For 13 crystals that contain antimony, the table gives the band gaps that MS2 calculations in GPAW 26.7.0 yield. We use crystal structures that PBEsol relaxed beforehand. The calculations do not produce the mean atomic mass. It follows from the formula.

```
crystal            mean atomic mass (u)  band gap (eV)
Ga5Sb2AsN2 (C2)                   69.51            0.0
GaInSb2 (Pmn2_1)                 107.02            0.0
GaBSbAs (P3m1)                    69.30            0.0
GaIn2SbAs2 (P3m1)                 95.16            0.0
GaIn2SbP2 (P3m1)                  80.51            0.0
AlIn3Sb4 (P3m1)                  107.31            0.4
GaB3SbAs3 (Pmm2)                  56.08            0.5
Na3Sb (P6_3/mmc)                  47.68            0.9
AlBSbAs (R3m)                     58.62            1.0
NaSbO2 (P4mm)                     44.19            1.1
Al4SbAs3 (Cm)                     56.81            1.3
Ca2AlSbO6 (Fm-3m)                 32.49            3.2
RbSbF6 (R-3)                      40.15            5.7
```

Splitting the table, we find a mean band gap of 0.1 eV for the 6 crystals that contain gallium and of 1.9 eV for all others. When we move to crystals whose band gap is larger, the mean atomic mass mostly becomes lower. AlIn3Sb4 runs against this tendency: its band gap is larger than that of Ga5Sb2AsN2 (0.4 eV against 0.0 eV), yet its mean atomic mass is higher (107.31 u against 69.51 u). AlBSbAs and GaB3SbAs3 also break the tendency: AlBSbAs has the larger band gap, 1.0 eV against 0.5 eV, but its mean atomic mass of 58.62 u is higher than the 56.08 u of GaB3SbAs3.

Calculations of this kind do not show whether all of these crystals can be made, and some of them exist only on paper.